Films with (110) faces: electron affinity, surface energy, ionisation energy and band gap

For 6 films with (110) faces, the table reports the electron affinity, surface energy, ionisation energy and band gap. These are calculated values: Quantum ESPRESSO was used with PBEsol throughout.

```
crystal	crystal structure	film	electron affinity (eV)	surface energy (J/m²)	ionisation energy (eV)	band gap (eV)
Cs2PdF6(110)	Fm-3m	6.3 Å	4.737	0.1	7.1	2.3
PdPtS2(110)	Pmm2	9.0 Å	5.308	0.8	5.5	0.2
Ga3AsP2(110)	Cmc2_1	7.6 Å	3.800	0.7	5.4	1.6
ZrGeTe4(110)	Cmc2_1	3.8 Å	3.958	0.5	5.0	1.1
CsI(110)	CsCl type	9.6 Å	1.552	0.1	4.9	3.4
GaAlN2(110)	P4/mmm	12.4 Å	3.524	1.2	4.4	0.9
```

In most cases, a crystal whose surface energy is higher has a band gap that is smaller, although there are exceptions. Not every pair follows the trend. Ga3AsP2(110), whose surface energy is higher than that of ZrGeTe4(110) (0.7 J/m² versus 0.5 J/m²), has a band gap of 1.6 eV, which is larger than the 1.1 eV found for ZrGeTe4(110). Of all crystals in the table, CsI(110) has the largest band gap (3.4 eV) and PdPtS2(110) the smallest (0.2 eV).